I calculated the electron affinity and minimum direct gap of 9 films with (11-20) faces with HSE06@PBE, running GPAW 26.7.0, and set out the values in the table below. The crystal structures used here had previously been relaxed with PBEsol.

```
crystal           crystal structure             film  electron affinity (eV)  minimum direct gap (eV)
Cs2HF(11-20)                   R-3m            6.5 Å                   0.722                      3.1
Y2O3(11-20)                   P-3m1            3.6 Å                   1.508                      4.6
SiC(11-20)                 wurtzite  9.2 Å, H-capped                   1.886                      3.8
Al2O3(11-20)                    R3m            7.6 Å                   3.068                      5.1
Li2TaNbO6(11-20)                R-3            7.7 Å                   3.399                      4.7
MgCdSe2(11-20)                 P3m1            6.4 Å                   3.485                      3.0
Sn3Te2Se(11-20)               P-3m1            8.7 Å                   3.799                      1.0
AlInAsP(11-20)                 P3m1            6.1 Å                   4.252                      1.9
Al3AsP2(11-20)                 P3m1            5.9 Å                   4.922                      1.1
```

Looking down the table, I see that the crystals with a larger minimum direct gap mostly show a smaller electron affinity. I note an exception in Al2O3(11-20) and Cs2HF(11-20). Although Al2O3(11-20) has a larger minimum direct gap (5.1 eV) than Cs2HF(11-20) (3.1 eV), its electron affinity of 3.068 eV is larger than the 0.722 eV found for Cs2HF(11-20).

I find another exception in Li2TaNbO6(11-20) and SiC(11-20). With a minimum direct gap of 4.7 eV, Li2TaNbO6(11-20) exceeds SiC(11-20) (3.8 eV), but the electron affinity of Li2TaNbO6(11-20), 3.399 eV, is larger than the 1.886 eV found for SiC(11-20). Averaged over the 3 crystals that contain oxygen, the minimum direct gap is 4.8 eV. For the remaining crystals the mean is 2.3 eV. The largest minimum direct gap in the table belongs to Al2O3(11-20) and the smallest to Sn3Te2Se(11-20).